For 9 point defects in crystals that contain mercury, we calculated the distance to the site's neighbours and change in volume per atom with PBE, using the unnamed code. The results are collected in the table.

| crystal | crystal structure | defect | mean distance to neighbours (Å) | change in volume (%) |
|---|---|---|---|---|
| Cu2HgSnSe4 | I-42m | 12.5% Mn | 2.5262 | 1.6 |
| Zn3Cd8HgSe10S2 | P1 | Bi-doped, cell of 24 atoms | 2.7827 | 2.5 |
| HgS | P6_3mc | Sb-doped, cell of 36 atoms | 2.6775 | 1.9 |
| ZnCd2HgSe4 | Cm | Cu-doped, cell of 32 atoms | 2.4611 | −2.4 |
| MnHgO3 | cubic perovskite | 12.5% Ag | 2.7311 | −0.5 |
| ZnCd3Hg2Te6 | P3m1 | 12.5% In | 2.8949 | 0.8 |
| MnHgSe2 | Cm | Cu-doped, cell of 32 atoms | 2.4641 | −1.5 |
| Cd2Hg3Te3Se2 | Cm | Sb-doped, cell of 30 atoms | 2.7791 | 1.0 |
| CdHgS2 | R3m | Li-doped, cell of 28 atoms | 2.4556 | −2.1 |

With 2.8949 Å, the distance to the site's neighbours of ZnCd3Hg2Te6 with 12.5% In is the largest in this table. The distance to the site's neighbours of Li-doped CdHgS2, 2.4556 Å, is the smallest. As a tendency, a crystal with a larger change in volume per atom also has a larger distance to the site's neighbours. Sb-doped HgS and ZnCd3Hg2Te6 with 12.5% In go against this tendency. The change in volume per atom is 1.9 % for Sb-doped HgS and 0.8 % for ZnCd3Hg2Te6 with 12.5% In, so it is larger for Sb-doped HgS, but the distance to the site's neighbours of Sb-doped HgS is smaller: 2.6775 Å compared with 2.8949 Å.